Minimum direct gap, lattice parameter a and density of crystals of space group R3m

Take 16 crystals of space group R3m. Their minimum direct gap, lattice parameter a and density were worked out with PBEsol+D3(BJ) in SIESTA 5.4.2, and that is what the table shows. The mean atomic mass isn't a result of the calculations. It follows directly from the formula.

| crystal | minimum direct gap (eV) | a (Å) | mean atomic mass (u) | density (g/cm³) |
|---|---|---|---|---|
| GaInSe2 | 0.314 | 3.8606 | 85.6 | 5.6 |
| GaIn3P4 | 0.645 | 4.0633 | 67.3 | 4.7 |
| MgZnO2 | 1.784 | 3.2238 | 30.4 | 4.3 |
| Mg3BeHg3Se7 | 0.275 | 4.1469 | 88.3 | 5.7 |
| Al2SeS | 2.394 | 3.6148 | 41.2 | 3.1 |
| Al5As2P3 | 2.225 | 3.9121 | 37.8 | 3.0 |
| ZnSiN2 | 0.852 | 3.0399 | 30.4 | 4.9 |
| GaAlN2 | 2.841 | 3.1293 | 31.2 | 4.8 |
| Al2SbAs | 0.588 | 4.1660 | 62.7 | 4.1 |
| AlInP2 | 1.764 | 3.9958 | 50.9 | 3.7 |
| Ga2SeS | 1.166 | 3.6561 | 62.6 | 4.7 |
| MgHgS2 | 0.933 | 4.0914 | 72.3 | 5.0 |
| In2SeS | 0.469 | 3.9241 | 85.2 | 5.3 |
| MgTe | 2.709 | 4.5163 | 76.0 | 3.9 |
| InSe | 0.296 | 4.0025 | 96.9 | 5.7 |
| GaS | 1.713 | 3.5526 | 50.9 | 4.1 |

Of all the crystals here, the minimum direct gap is largest for GaAlN2 (2.841 eV) and smallest for Mg3BeHg3Se7 (0.275 eV). If you sort by density, the minimum direct gaps tend to drop as you go, so a higher density mostly goes with a smaller minimum direct gap. An exception is GaAlN2: its density is higher than that of AlInP2 (4.8 g/cm³ against 3.7 g/cm³), yet its minimum direct gap is larger (2.841 eV against 1.764 eV). Comparing Ga2SeS with Al2SbAs gives another case that breaks the pattern, since Ga2SeS has the higher density, 4.7 g/cm³ compared with 4.1 g/cm³, and yet its minimum direct gap of 1.166 eV is larger than the 0.588 eV of Al2SbAs. If you split the table, the 5 crystals that contain aluminium come to a mean minimum direct gap of 1.962 eV, and the rest to 1.014 eV. The series Al2SeS 2.394 eV, Ga2SeS 1.166 eV, In2SeS 0.469 eV swaps a single element for the next one down its group, and the minimum direct gap goes down each time.